# Calculated density, formation energy and lattice parameter a for crystals of space group P4/nmm that contain germanium

The density, formation energy and lattice parameter a of 19 crystals of space group P4/nmm that contain germanium were computed in VASP at the PBE level and are listed here. The mean atomic mass is not a calculated result but follows from the formula.

```
crystal     density (g/cm³)  formation energy (eV/atom)  mean atomic mass (u)  a (Å)
LiBe2CdGe             4.407                      0.2697                  42.0   3.66
LiBe2GeSn             4.366                      0.0920                  43.3   3.88
SrGeN2                5.426                     -0.3604                  47.1   3.83
MnAlGe                5.717                     -0.2167                  51.5   3.89
AlFe2Co4Ge            7.933                     -0.2742                  55.9   4.05
LiBe2GePb             5.946                      0.2003                  61.0   3.91
CoNiGe4               7.285                     -0.1583                  68.0   4.04
BaMgGe                4.457                     -0.5536                  78.1   4.69
NiPdGe                9.459                     -0.4544                  79.2   3.64
LaCoNiGe2             7.604                     -0.6348                  80.4   4.18
HfNiGe               10.927                     -0.6944                 103.3   3.84
TaNiGe               10.927                     -0.0924                 104.1   3.84
NiWGe                12.623                      0.0295                 105.1   3.51
TaRuGe               12.099                     -0.1424                 118.2   3.82
PdIrGe               12.789                     -0.2404                 123.8   3.90
LaPt2SiGe            10.929                     -1.0409                 126.0   4.36
BaHfGe                6.256                     -0.4149                 129.5   4.46
BaWGe                 7.388                     -0.1261                 131.3   3.96
TaPtGe               14.266                     -0.3069                 149.6   3.96
```

Where the mean atomic mass is higher, the density is usually higher too. Compare BaHfGe with HfNiGe: the mean atomic mass is 129.5 u against 103.3 u, while the density is 6.256 g/cm³ against 10.927 g/cm³, so BaHfGe has the lower density despite the higher mean atomic mass. BaHfGe is less dense than HfNiGe although its atoms are heavier. The reason is volume: each atom of BaHfGe occupies 34.367 Å³, against 15.694 Å³ for HfNiGe. Since density is mean atomic mass over volume per atom, the extra volume outweighs the extra mass. At 14.266 g/cm³, the density of TaPtGe is the highest in the set, and at 4.366 g/cm³, that of LiBe2GeSn is the lowest.

Some of these crystals exist only on paper, and calculations of this kind do not show which can be made.